Results for crystals that contain bismuth: minimum direct gap and volume per atom

The values below are minimum direct gap and volume per atom of 15 crystals that contain bismuth, computed with PBEsol as implemented in VASP. Values of mean atomic mass follow from each formula and are not outputs of the calculations.

| crystal | structure | mean atomic mass (u) | minimum direct gap (eV) | volume per atom (Å³) |
|---|---|---|---|---|
| BiPO4 | I4_1/amd | 50.7 | 4.6 | 13.1 |
| BiOF | P4/nmm | 81.3 | 3.1 | 14.3 |
| LiHf2BiO6 | R3 | 66.9 | 3.1 | 12.8 |
| BiSbO4 | C2/c | 65.8 | 2.8 | 13.1 |
| Ba2BiSbO6 | R-3 | 70.1 | 2.7 | 15.7 |
| VBi2PO8 | I-4 | 52.3 | 2.2 | 12.1 |
| NaTi2BiO6 | Fm-3m | 42.4 | 1.7 | 11.5 |
| KSrHfBiO6 | F-43m | 61.0 | 1.6 | 14.1 |
| TlBiCl4 | Cmmm | 92.5 | 1.6 | 34.4 |
| LiV4BiO12 | P-1 | 34.0 | 1.5 | 11.8 |
| CuBiO2 | Pma2 | 76.1 | 1.1 | 16.3 |
| AlCoBi2O6 | R3 | 60.0 | 0.8 | 10.9 |
| B2BiAs | P-4m2 | 76.4 | 0.7 | 16.7 |
| Na2BiSbO6 | R3 | 47.3 | 0.7 | 12.5 |
| Nb2CuBiO6 | Pmm2 | 55.4 | 0.4 | 12.0 |

- Crystals with a larger volume per atom mostly have a higher mean atomic mass as well, though not without exception.
- Compare Na2BiSbO6 and AlCoBi2O6: the volume per atom is 12.5 Å³ for Na2BiSbO6 and 10.9 Å³ for AlCoBi2O6, yet the mean atomic mass of Na2BiSbO6, 47.3 u, is lower than that of AlCoBi2O6, 60.0 u.
- BiPO4 and Nb2CuBiO6 also break the tendency: BiPO4 has the larger volume per atom, 13.1 Å³ compared with 12.0 Å³, while its mean atomic mass of 50.7 u is lower than the 55.4 u of Nb2CuBiO6.
- The largest volume per atom in the table belongs to TlBiCl4 (34.4 Å³), the smallest to AlCoBi2O6 (10.9 Å³).

Some of these crystals exist only on paper, and calculations of this kind do not establish whether all of them can be made.